Data set: surface energy, minimum direct gap and electron affinity of films that contain nitrogen

Each row of the table corresponds to one of 10 films that contain nitrogen and gives its surface energy, minimum direct gap and electron affinity. The values were calculated with PBEsol using Quantum ESPRESSO.

<table>
<tr><th>crystal</th><th>crystal structure</th><th>film</th><th>surface energy (J/m²)</th><th>minimum direct gap (eV)</th><th>electron affinity (eV)</th></tr>
<tr><td>CsLaCdN2(100)</td><td>Cmc2_1</td><td>7.4 Å</td><td>0.719</td><td>0.306</td><td>2.3</td></tr>
<tr><td>Ca2IN(11-20)</td><td>R-3m</td><td>5.6 Å</td><td>0.736</td><td>0.739</td><td>2.6</td></tr>
<tr><td>GaIn2As2N(100)</td><td>Imm2</td><td>7.7 Å</td><td>0.377</td><td>0.786</td><td>4.2</td></tr>
<tr><td>YAl2InN4(11-20)</td><td>R3m</td><td>4.7 Å</td><td>1.256</td><td>1.018</td><td>3.4</td></tr>
<tr><td>AlGaInN3(010)</td><td>Cm</td><td>14.7 Å</td><td>1.720</td><td>1.234</td><td>4.1</td></tr>
<tr><td>TaNO(100)</td><td>P2_1/c</td><td>4.9 Å</td><td>1.244</td><td>1.247</td><td>5.5</td></tr>
<tr><td>MgGeN2(100)</td><td>Pna2_1</td><td>13.7 Å</td><td>1.757</td><td>1.492</td><td>3.5</td></tr>
<tr><td>ScInN2(010)</td><td>Pna2_1</td><td>7.0 Å</td><td>1.521</td><td>1.768</td><td>2.9</td></tr>
<tr><td>BaSiN2(001)</td><td>Cmce</td><td>11.3 Å</td><td>1.459</td><td>2.196</td><td>1.2</td></tr>
<tr><td>GaAlN2(100)</td><td>Pca2_1</td><td>8.2 Å</td><td>2.022</td><td>2.225</td><td>3.6</td></tr>
</table>

Among the crystals listed, the highest surface energy belongs to GaAlN2(100) (2.022 J/m²) and the lowest surface energy to GaIn2As2N(100) (0.377 J/m²). In general, the minimum direct gap follows the surface energy: where the surface energy is higher, the minimum direct gap is usually larger too.

One departure from this trend is AlGaInN3(010): its surface energy of 1.720 J/m² is higher than that of BaSiN2(001) (1.459 J/m²), yet its minimum direct gap, 1.234 eV, is smaller than the 2.196 eV of BaSiN2(001). The mean surface energy is 1.666 J/m² among the 3 crystals that contain aluminium and 1.116 J/m² among the rest.